The table below lists the bulk modulus, elastic constant C33 and Young's modulus of 15 crystals that contain fluorine, all calculated with PBE in VASP 6.6.1.

```
crystal  structure  bulk modulus (GPa)  C33 (GPa)  Young's modulus (GPa)
GaH2F       P4/mmm               65.85      268.8                    102
NaCuF2      P4/mmm               62.08       97.0                     35
CsRbClF       P4mm               13.47       16.1                     15
LiAgF2        P3m1               45.77      148.6                     38
LiScF4        R-3m               64.00       76.3                     63
Sr2NF         R-3m               54.29       84.2                     81
Ca2ClF3        R3m               45.55       55.6                     55
Cs2IF         R-3m               12.17       21.9                     11
LaOF          R-3m              106.55      156.3                    128
CsRbF2        R-3m               22.79       35.4                     29
Ag2F     CdI2 type               80.45      184.2                     49
LiSbF4        R-3m               50.54       50.8                     39
CaPbF4      P4/mmm               71.82      134.0                     75
Cs2IF       P4/mbm               10.05       31.5                     13
Na2ClF      P4/mmm               29.44       63.0                     45
```

Crystals with a higher Young's modulus mostly have a higher bulk modulus as well. The tendency does not hold everywhere. Compare Sr2NF and Ag2F: the Young's modulus is 81 GPa for Sr2NF and 49 GPa for Ag2F, while the bulk modulus is 54.29 GPa for Sr2NF and 80.45 GPa for Ag2F, so the bulk modulus of Sr2NF is lower. A similar exception appears for Ca2ClF3 and NaCuF2. Here the Young's modulus of Ca2ClF3 is higher, 55 GPa against 35 GPa for NaCuF2, but the bulk modulus of Ca2ClF3 is lower: 45.55 GPa compared with 62.08 GPa. The Young's modulus spans from 11 GPa for Cs2IF (R-3m) to 128 GPa for LaOF.